Calculations with PBE in VASP gave the distance to the site's neighbours and density of states near the Fermi level shown here. The set covers 14 point defects in crystals that contain lanthanum.

<table>
<tr><th>crystal</th><th>crystal structure</th><th>defect</th><th>mean distance to neighbours (Å)</th><th>DOS within 0.4 eV of the Fermi level (states/eV per atom)</th></tr>
<tr><td>La3Y</td><td>P6_3/mmc</td><td>Lu-doped, cell of 24 atoms</td><td>3.70</td><td>1.762</td></tr>
<tr><td>La4Bi3</td><td>I-43d</td><td>16.7% Mg</td><td>3.49</td><td>1.103</td></tr>
<tr><td>La7Ni3</td><td>P6_3mc</td><td>16.7% Pd</td><td>3.03</td><td>1.193</td></tr>
<tr><td>LaTiSi2</td><td>Pmc2_1</td><td>12.5% Nb</td><td>2.69</td><td>0.777</td></tr>
<tr><td>LaMnSi</td><td>P4/nmm</td><td>25% In</td><td>2.68</td><td>0.998</td></tr>
<tr><td>LaB4C2</td><td>Amm2</td><td>Cl-doped, cell of 28 atoms</td><td>2.61</td><td>0.129</td></tr>
<tr><td>LaNiIrAs2</td><td>P4/nmm</td><td>Al-doped, cell of 30 atoms</td><td>2.60</td><td>0.453</td></tr>
<tr><td>LaIr2As2</td><td>P4/nmm</td><td>Ge-doped, cell of 30 atoms</td><td>2.56</td><td>0.532</td></tr>
<tr><td>LaNdH6</td><td>R-3m</td><td>Ba-doped, cell of 32 atoms</td><td>2.56</td><td>0.229</td></tr>
<tr><td>La2Pd3IrGe4</td><td>P4mm</td><td>25% Zn</td><td>2.55</td><td>0.635</td></tr>
<tr><td>LaPt2Si2</td><td>P4/nmm</td><td>25% Ge</td><td>2.51</td><td>0.511</td></tr>
<tr><td>Ca3LaSi8</td><td>P-4m2</td><td>12.5% Al</td><td>2.45</td><td>0.298</td></tr>
<tr><td>LaSi2</td><td>I4_1/amd</td><td>Al-doped, cell of 30 atoms</td><td>2.44</td><td>0.493</td></tr>
<tr><td>LaB5C</td><td>P4mm</td><td>Si-doped, cell of 28 atoms</td><td>1.93</td><td>0.244</td></tr>
</table>

A higher density of states near the Fermi level usually goes with a larger distance to the site's neighbours in this table. Not all pairs follow the trend. LaPt2Si2 with 25% Ge has a higher density of states near the Fermi level than Cl-doped LaB4C2 (0.511 states/eV per atom vs. 0.129 states/eV per atom). Its distance to the site's neighbours is smaller, though: 2.51 Å vs. 2.61 Å. The density of states near the Fermi level is highest for Lu-doped La3Y and lowest for Cl-doped LaB4C2. The two values are 1.762 states/eV per atom and 0.129 states/eV per atom.